In this example, 9 point defects in crystals that contain hafnium are compared. Their defect formation energy and maximum shift of a host atom were calculated with PET-OMat-S+D3(BJ), using UPET 0.3.1.

| crystal | crystal structure | defect | defect formation energy (eV) | max. shift of a host atom (Å) |
|---|---|---|---|---|
| Hf3Se2S4 | P-3m1 | Se-on-S antisite (site 1 of 2), cell of 36 atoms | 0.6 | 0.037 |
| ZrHfSe4 | P-3m1 | Zr vacancy, cell of 23 atoms | 7.2 | 0.077 |
| ZrHf2Se5S | P3m1 | S vacancy, cell of 35 atoms | 3.9 | 0.078 |
| Rb2Hf2O5 | P4/mmm | Rb vacancy (20-fold site), cell of 35 atoms | 2.7 | 0.088 |
| HfTiO4 | Pmma | Ti-on-Hf antisite, cell of 24 atoms | 1.1 | 0.108 |
| SrHfCu10 | P6/mmm | Cu vacancy (site 1 of 3), cell of 35 atoms | 1.4 | 0.132 |
| ZrHf2TiO8 | C2/m | Ti-on-Hf antisite, cell of 36 atoms | 1.7 | 0.171 |
| Zr2Hf3SeS9 | Cm | S vacancy (site 7 of 9), cell of 29 atoms | 3.6 | 0.254 |
| HfSn3S8 | Cm | S vacancy (site 8 of 8), cell of 23 atoms | 1.8 | 0.678 |

If the maximum shift of a host atom and the defect formation energy of the crystals are compared, no clear pattern is found. If the Zr vacancy in ZrHfSe4 is compared with the S vacancy in ZrHf2Se5S, almost equal values of maximum shift of a host atom are found, 0.077 Å and 0.078 Å. The defect formation energy is clearly different, though: 7.2 eV and 3.9 eV. For the S vacancy in HfSn3S8, the maximum shift of a host atom is largest in the table, at 0.678 Å. For the Se-on-S antisite in Hf3Se2S4, it is smallest, at 0.037 Å. Here the defects carry no charge. Atoms are taken from or given to the pure elements when the energies are calculated.